The table below lists the maximum gap near the Fermi level and outward shift of the neighbours of 14 sulfur vacancies in crystals that contain sulfur, calculated with PBE in GPAW.

```
crystal     crystal structure                                                                               defect  max. gap near the Fermi level (eV)  mean outward shift of neighbours (Å)
Ge2TeS                     Pm                 S vacancy, +0.8% biaxial strain in the (001) plane, cell of 31 atoms                                0.28                                -0.494
Cd2HgS3                  P3m1   S vacancy (next to 4 Cd), −1% biaxial strain in the (0001) plane, cell of 23 atoms                                0.75                                -0.283
CdS                  wurtzite                                                          S vacancy, cell of 35 atoms                                1.49                                -0.260
Cd3SeS2                  P3m1                                            S vacancy (site 4 of 4), cell of 35 atoms                                0.92                                -0.147
As4Se3S3                    –                                     S vacancy (site 2 of 3), sheet, cell of 29 atoms                                0.66                                -0.086
ZnS                    P6_3mc  S vacancy (site 2 of 2), +2.4% biaxial strain in the (0001) plane, cell of 31 atoms                                1.59                                -0.086
Ga2S3                      Cc                                            S vacancy (site 2 of 3), cell of 29 atoms                                1.35                                -0.038
WSeS                        –                                                   S vacancy, sheet, cell of 35 atoms                                1.22                                -0.025
WS2                         –                                                   S vacancy, sheet, cell of 35 atoms                                1.29                                -0.021
Ga2TeS2                I4_1md                                                          S vacancy, cell of 29 atoms                                1.43                                 0.047
Zn3Cd3TeS5               P3m1                                            S vacancy (site 1 of 5), cell of 35 atoms                                0.28                                 0.068
Sn2SeS3                  Ima2                                            S vacancy (site 2 of 2), cell of 23 atoms                                0.39                                 0.117
Rb2S             antifluorite                                                          S vacancy, cell of 23 atoms                                1.28                                 0.123
LiGaSeS                  P3m1                                                          S vacancy, cell of 35 atoms                                0.81                                 0.326
```

Plotting the maximum gap near the Fermi level against the outward shift of the neighbours for these entries gives no recognizable trend. For the 3 entries that contain tellurium, the maximum gap near the Fermi level averages 0.66 eV. For all other entries it averages 1.07 eV.